Band gaps of crystals that contain sulfur

This table holds calculated band gaps for 6 crystals that contain sulfur. The method is HSEsol, and the program is VASP. Before these calculations, the structures had been relaxed with r2SCAN+D3(BJ). The mean atomic mass is not a calculated result. It follows from the formula.

```
crystal  structure  band gap (eV)  mean atomic mass (u)
HfPtS4        P2/m           1.40                  83.6
W4Se5S3         Cm           1.45                 102.2
WSnS4           Cm           0.00                  71.8
W3MoS8        Imm2           1.43                  75.3
ReWS4        P-3m1           0.00                  83.0
MoS2        P2_1/m           0.00                  53.4
```

Crystals with a higher mean atomic mass mostly have a larger band gap too. W3MoS8 and HfPtS4 are one counterexample. The mean atomic mass of HfPtS4 (83.6 u) is higher than that of W3MoS8 (75.3 u), but the band gap of HfPtS4 (1.40 eV) is smaller than that of W3MoS8 (1.43 eV). The mean atomic mass of HfPtS4 is 83.6 u, that of ReWS4 83.0 u, close to each other. Yet the band gap is 1.40 eV for HfPtS4 and 0.00 eV for ReWS4.